# Computed band gap and formation energy for crystals of space group Cm

The table lists the band gap and formation energy of 18 crystals of space group Cm, calculated with PBE in Quantum ESPRESSO. The mean atomic mass is not a calculated result but follows from the chemical formula.

```
crystal       band gap (eV)  mean atomic mass (u)  formation energy (eV/atom)
Ge2Sb2Te5              0.00                114.09                     −0.0662
ZnHg2Se2S              0.00                109.43                     −0.3488
MnFePt                 0.00                101.95                     −0.0243
Cd3Se2S                0.57                 87.87                     −0.6220
TaNb2AlCo8             0.00                 72.10                     −0.2381
Si3Ge4SnPbC            0.00                 71.27                      0.3238
NiCu4Ag                0.00                 70.12                      0.0879
AlGaIn3As2P3           0.50                 68.39                     −0.3252
Al2In3As2P3            0.82                 64.12                     −0.3593
Ga2In2AsN3             0.00                 60.75                      0.0299
LaScTa2O8              3.43                 56.15                     −3.1270
AlGa7SbP7              0.32                 53.35                     −0.3706
B3SbAs2                0.90                 50.67                      0.1665
ScGaInN3               1.52                 45.25                     −0.6511
Al2Ga2AsN3             0.00                 38.79                     −0.4689
Al2Ga2P3N              1.01                 37.54                     −0.5220
Si4GeC                 0.00                 32.83                      0.1940
Sc2Al2SiO8             3.53                 23.07                     −2.9814
```

Across the table, a higher formation energy generally occurs with a smaller band gap. The trend does not hold for B3SbAs2 and Al2Ga2AsN3, among others: B3SbAs2 has the higher formation energy of the two (0.1665 eV/atom against −0.4689 eV/atom) but a larger band gap (0.90 eV against 0.00 eV). A mean formation energy of −2.2532 eV/atom holds for the 3 crystals that contain scandium, compared with −0.1696 eV/atom for the remaining ones.